The entries in the table are the volume per atom and density of 15 crystals of space group C2, computed with PET-MAD-S 1.6 in UPET 0.3.1. Unlike the other columns, the mean atomic mass needs no calculation. It is fixed by the formula alone.

```
crystal,volume per atom (Å³),mean atomic mass (u),density (g/cm³)
Zr6Hf2C3N5,12.366,63.1,8.5
HgCdSe2,25.979,117.7,7.5
In2AgAuI2N2,24.271,102.0,7.0
Al3InHg2Se8,26.815,87.8,5.4
AlGa3In2As6,24.622,76.3,5.1
Mg2Cd2Te3Se,32.561,91.9,4.7
Ge2CO6,11.129,28.1,4.2
HfSi2O6,15.142,36.7,4.0
Sn2SeS3,29.055,68.8,3.9
Ge2SeS3,25.252,53.4,3.5
SiC3,7.663,16.0,3.5
Al6Sb2AsP3,23.702,47.8,3.3
ZrSi2O6,15.560,27.0,2.9
TiSi2O6,14.431,22.2,2.6
SiO2,17.038,20.0,2.0
```

On the whole, the mean atomic mass is higher where the volume per atom is larger. An exception is found in Sn2SeS3 and In2AgAuI2N2, where the crystal with the larger volume per atom, Sn2SeS3 (29.055 Å³ against 24.271 Å³), has the lower mean atomic mass, 68.8 u against 102.0 u. A further exception is found for SiO2 and Zr6Hf2C3N5. The volume per atom of SiO2 is larger (17.038 Å³ against 12.366 Å³), yet its mean atomic mass is lower (20.0 u against 63.1 u).